### Data on films that contain chlorine: band gap and electron affinity

Listed here are 8 films that contain chlorine with their band gap and electron affinity. All values were calculated with PBE+D3(BJ) in SIESTA.

| crystal | crystal structure | film | band gap (eV) | electron affinity (eV) |
|---|---|---|---|---|
| Ag2BrCl(11-20) | R-3m | 3.9 Å | 1.90 | 4.19 |
| CsGeBr2Cl(010) | Cm | 8.0 Å | 2.67 | 3.23 |
| RbLaCl4(11-20) | R-3m | 10.2 Å | 3.85 | 2.74 |
| KNa2Cl3(110) | – | 8 Å, Na at the surface | 3.51 | 2.34 |
| KCl(110) | – | 8 Å, K at the surface | 4.54 | 0.74 |
| K3BrCl2(001) | Immm | 13.8 Å | 4.53 | 0.73 |
| LiCl(001) | rock salt | 7.6 Å | 6.41 | 0.53 |
| Rb2KCl3(110) | – | 8 Å, Rb at the surface | 4.69 | 0.32 |

In general, a larger band gap goes with a smaller electron affinity in this table, though not in every case. One case against the tendency: RbLaCl4(11-20), with a larger band gap than KNa2Cl3(110) (3.85 eV against 3.51 eV), has an electron affinity of 2.74 eV, which is larger than the 2.34 eV of KNa2Cl3(110). Taking only the 4 crystals that contain potassium, the mean electron affinity comes to 1.03 eV. The remaining crystals give 2.67 eV. At 4.19 eV, the electron affinity of Ag2BrCl(11-20) is the largest in the table, while Rb2KCl3(110) has the smallest, 0.32 eV.